### Crystals that contain titanium compared by densities of states near the Fermi level

For 10 crystals that contain titanium, we calculated the densities of states near the Fermi level with BLYP, using SIESTA. The results are collected in the table that follows. Before these calculations, each structure was relaxed with another method, PBEsol. The mean atomic mass in the table is not a result of the calculations. It follows directly from the chemical formula.

| crystal | mean atomic mass (u) | DOS within 0.2 eV of the Fermi level (states/eV per atom) |
|---|---|---|
| HfTi2 (C2/m) | 91.41 | 1.63 |
| Ti7V (P-6m2) | 48.25 | 1.35 |
| ZrTi2TaSi4 (Pmmm) | 60.03 | 0.53 |
| TiPdPt2Si3Ge (Pm) | 87.67 | 0.50 |
| TiVO4 (Cmmm) | 27.13 | 0.47 |
| TiNbSi4 (Amm2) | 42.19 | 0.41 |
| TiGe2 (Fddd) | 64.38 | 0.36 |
| ZrTiSi2 (Pmc2_1) | 48.82 | 0.30 |
| ZrTiSi2 (P2_1/m) | 48.82 | 0.30 |
| HfTiSi4 (Amm2) | 56.45 | 0.22 |

The mean atomic mass does not appear to follow the density of states near the Fermi level in any clear way for this set of crystals. The 6 crystals that contain silicon have a mean density of states near the Fermi level of 0.38 states/eV per atom, while the rest average 0.95 states/eV per atom. No crystal here exceeds HfTi2 in density of states near the Fermi level, which reaches 1.63 states/eV per atom, and none falls below HfTiSi4, at 0.22 states/eV per atom.